Films with (010) faces: net spin moment per atom and density of states near the Fermi level

The table below lists the net spin moment per atom and density of states near the Fermi level of 8 films with (010) faces, all calculated with LDA in VASP 6.6.1. The crystal structures were relaxed beforehand with PBEsol, a different method from the one used for these values.

```
crystal            crystal structure                     film  net moment per atom (μB)  DOS within 0.2 eV of the Fermi level (states/eV per atom)
Fe2Co(010)                         –   8 Å, Fe at the surface                       2.2                                                        1.1
FeCo(010)                       Cmmm                   10.0 Å                       2.1                                                        1.1
FeCoRu(010)                        –   8 Å, Ru at the surface                       1.3                                                        1.5
FeNiB(010)                      Ima2                   10.0 Å                       0.7                                                        0.9
NbMn(010)                       Cmmm                   13.4 Å                       0.1                                                        1.2
FeB4(010)                       Pnnm                   13.2 Å                       0.0                                                        0.2
VMo2Si5Ge(010)                    Cm                    9.0 Å                       0.0                                                        0.7
Ir3Ru3Se2O10(010)                  –  10 Å, Se at the surface                       0.0                                                        0.7
```

For the 3 crystals that contain cobalt, the net spin moment per atom averages 1.9 μB, compared with 0.2 μB for all the others. If you compare two crystals from the table, the one with the larger net spin moment per atom usually also has the higher density of states near the Fermi level. The tendency does not hold for Fe2Co(010) and FeCoRu(010). The net spin moment per atom of Fe2Co(010) is larger, 2.2 μB compared with 1.3 μB, but its density of states near the Fermi level, 1.1 states/eV per atom, is lower than that of FeCoRu(010), 1.5 states/eV per atom.